Mean nearest-neighbour distance and density across a set of crystals that contain carbon

Using MACE 0.3.16 with MACE-MPA-0, the mean nearest-neighbour distance and density were calculated for 17 crystals that contain carbon. The table below shows what came out. The mean atomic mass in the table comes from the formula of each crystal, not from the calculations.

| crystal | mean nearest-neighbour distance (Å) | density (g/cm³) | mean atomic mass (u) |
|---|---|---|---|
| Zr3CN2 (Immm) | 2.31 | 6.968 | 52 |
| Ti8C5 (R-3m) | 2.11 | 4.572 | 34 |
| Nb4CN3 (Pmm2) | 2.24 | 7.972 | 53 |
| Zr2Si3C5 (R3m) | 1.98 | 4.187 | 33 |
| Si2Ge2C (R3m) | 2.13 | 4.108 | 43 |
| Hf3MoC2N2 (P4mm) | 2.19 | 12.096 | 85 |
| SiGeC (Imm2) | 2.03 | 4.402 | 38 |
| Si2CO6 (C222) | 1.49 | 2.561 | 18 |
| Nb3CN2 (Immm) | 2.18 | 7.877 | 53 |
| Zr3VC2N2 (R-3m) | 2.24 | 6.726 | 47 |
| Ta7WSi2C6 (Cm) | 2.13 | 13.011 | 99 |
| TiTaAlC (P6_3mc) | 2.31 | 7.901 | 67 |
| TaSi2SnC2 (Imm2) | 2.05 | 7.085 | 63 |
| SiGePbC (I2_12_12_1) | 2.15 | 6.901 | 80 |
| Hf4CN (P-42_1m) | 2.25 | 12.857 | 123 |
| SiSn2C3 (Cmc2_1) | 2.00 | 5.862 | 50 |
| HgPd3C (Pm-3m) | 2.26 | 12.148 | 106 |

Nb4CN3 and Hf4CN have nearly the same mean nearest-neighbour distance, 2.24 Å and 2.25 Å, but their density differs clearly: 7.972 g/cm³ against 12.857 g/cm³. In this table, a larger mean nearest-neighbour distance mostly comes with a higher density. We should read this as a tendency, since not every pair of crystals follows it. We can see an exception when we compare Zr3CN2 with Ta7WSi2C6. Zr3CN2 has the larger mean nearest-neighbour distance (2.31 Å against 2.13 Å), and yet its density of 6.968 g/cm³ is lower than the 13.011 g/cm³ of Ta7WSi2C6.